The table below lists the minimum optical phonon frequency, density of states near the Fermi level and maximum zone-centre phonon frequency without LO shift of 6 crystals of four elements, all calculated with LDA in SIESTA.

| crystal | structure | min. optical phonon at Γ (cm⁻¹) | DOS within 0.2 eV of the Fermi level (states/eV per atom) | max. phonon at Γ, no LO shift (cm⁻¹) |
|---|---|---|---|---|
| ZrMoCN | R3m | 152.6 | 0.36 | 660.22 |
| Al4NiRhMo2 | R-3m | 84.9 | 1.07 | 364.39 |
| InBSbN | R3m | 81.9 | 0.12 | 923.35 |
| MgPbSeC | R3m | 75.4 | 0.27 | 512.15 |
| SnPbSbH | Amm2 | -27.4 | 0.38 | 442.86 |
| Al4Co2PtRu | Cmmm | 120.2 | 0.36 | 447.37 |

The density of states near the Fermi level is highest for Al4NiRhMo2 (1.07 states/eV per atom) and lowest for InBSbN (0.12 states/eV per atom). Maximum zone-centre phonon frequency without LO shift and density of states near the Fermi level broadly run against each other here: a higher maximum zone-centre phonon frequency without LO shift usually comes with a lower density of states near the Fermi level. Compare ZrMoCN and MgPbSeC. Although ZrMoCN has the higher maximum zone-centre phonon frequency without LO shift (660.22 cm⁻¹, with 512.15 cm⁻¹ for MgPbSeC), its density of states near the Fermi level is higher, at 0.36 states/eV per atom against 0.27 states/eV per atom. Imaginary phonon frequencies are shown in the table as negative values. Any such value means the structure is unstable in the form given.